This memo covers 8 crystals of three elements. Their density and mean nearest-neighbour distance were calculated with Quantum ESPRESSO 7.5 using PBEsol, and the results are tabulated below. The mean atomic mass is derived from the formula, not from the calculations.

| crystal | structure | mean atomic mass (u) | density (g/cm³) | mean nearest-neighbour distance (Å) |
|---|---|---|---|---|
| In3Si6N11 | P4bm | 33.35 | 4.78 | 1.8003 |
| Al2GaN3 | Cmc2_1 | 27.62 | 4.25 | 1.8993 |
| VAlO3 | Pnma | 25.18 | 4.74 | 1.9023 |
| TiBiO3 | R-3c | 60.97 | 8.52 | 2.0851 |
| ZrNb3O8 | Cmmm | 41.49 | 6.71 | 2.1423 |
| Ta3NbC2 | P2_1/m | 109.96 | 13.36 | 2.1762 |
| V2CuS4 | spinel | 41.95 | 4.28 | 2.2425 |
| Cd4HgSe5 | Cm | 104.51 | 6.12 | 2.6389 |

For density, the extremes are Ta3NbC2 at 13.36 g/cm³ and Al2GaN3 at 4.25 g/cm³, the former being the highest and the latter the lowest in the table. A higher mean atomic mass tends to go with a higher density, although not in every case. This does not hold for every pair. V2CuS4 has the higher mean atomic mass (41.95 u against 33.35 u for In3Si6N11), yet its density is lower: 4.28 g/cm³ against 4.78 g/cm³. For V2CuS4, the volume per atom is 16.270 Å³, against 11.589 Å³ for In3Si6N11. That is why V2CuS4 is the less dense crystal, even though its atoms are heavier.